# Crystals that contain tin: band gaps

We calculated the band gaps of 7 crystals that contain tin with revPBE0. The runs were done in VASP. The table shows the results. The crystal structures were relaxed beforehand with a different method, r2SCAN. The column for mean atomic mass follows directly from each formula.

```
crystal            band gap (eV)  mean atomic mass (u)
Si3SnO8 (P-4m2)            6.345                  27.6
SnSiO4 (F-43m)             5.742                  35.1
SiSn3O8 (P-4m2)            4.812                  42.7
SnO2 (Fd-3m)               4.296                  50.2
SiSn (Pnnm)                1.540                  73.4
ZnCdSn2As4 (I-4)           1.007                  89.4
ZnCdSnPbAs4 (I-4)          0.454                 100.4
```

Ranking the crystals by the band gap gives the ranking by the mean atomic mass, turned around. Among the crystals, 4 contain oxygen. On average, their band gap is 5.299 eV. The remaining crystals average 1.000 eV.